**Table of distance to the site's neighbours, change in volume per atom and substitution energy for point defects in crystals that contain gold**

Listed here are 12 point defects in crystals that contain gold with their distance to the site's neighbours, change in volume per atom and substitution energy. These are calculated values, obtained with HSE06 in the unnamed plane-wave code, not measurements.

```
crystal,crystal structure,defect,mean distance to neighbours (Å),change in volume (%),substitution energy (eV)
K2AuBr4,P4/mmm,"Ca-doped, cell of 28 atoms",3.117,-2.165,-1.700
AgAu3,I4/mmm,"Li-doped, cell of 32 atoms",2.883,-0.625,-1.013
Au,fcc,"Na-doped, cell of 27 atoms",2.912,0.165,-0.684
TiAu,P4/nmm,"Pd-doped, cell of 32 atoms",2.963,-0.370,-0.414
CuAu,P4/mmm,"Cd-doped, cell of 32 atoms",2.791,0.601,0.083
Ti3Au,Pm-3n,"Ta-doped, cell of 32 atoms",2.962,0.301,0.201
AuSn,NiAs type,"Zn-doped, cell of 32 atoms",2.838,-0.342,0.263
Ag3Au,I4/mmm,"Cu-doped, cell of 32 atoms",2.878,-0.818,0.448
Ta3Au,Pm-3n,"Cu-doped, cell of 32 atoms",2.823,-0.724,0.546
Sr2AlGa3Au4,C222,"Ag-doped, cell of 30 atoms",2.683,0.202,0.963
CaAl8Au4Si,P4mm,"Ag-doped, cell of 28 atoms",2.618,0.342,1.137
V2AuPdS4,P-3m1,"Mn-doped, cell of 32 atoms",2.281,-0.615,3.613
```

Among these crystals the substitution energy is highest for Mn-doped V2AuPdS4 and lowest for Ca-doped K2AuBr4, with values of 3.613 eV and -1.700 eV. As a rule, crystals with a larger distance to the site's neighbours have a lower substitution energy, though the tendency is not strict. Compare Cu-doped Ag3Au with Cd-doped CuAu: the distance to the site's neighbours of Cu-doped Ag3Au is larger (2.878 Å against 2.791 Å), while its substitution energy is higher (0.448 eV against 0.083 eV). This runs against the tendency.